The 7 crystals of the CsCl type in the table below were treated with vdW-DF-cx in SIESTA, and their calculated lattice parameter a and density are listed. It should be borne in mind that the mean atomic mass is determined by the formula and not by the calculations.

```
crystal,a (Å),mean atomic mass (u),density (g/cm³)
GaIr,3.046,130.97,15.4
CuAu,3.070,130.26,15.0
TlF,3.335,111.69,10.0
BaS,3.808,84.70,5.1
TiIn,3.359,81.34,7.1
CsF,3.553,75.95,5.6
AgF,2.958,63.43,8.1
```

In general, the lattice parameter a tends to be smaller where the density is higher. The comparison of CuAu with AgF runs counter to this trend. Although CuAu has the higher density of the two (15.0 g/cm³ against 8.1 g/cm³), its lattice parameter a is larger (3.070 Å against 2.958 Å). BaS shows the largest lattice parameter a (3.808 Å) and AgF the smallest (2.958 Å).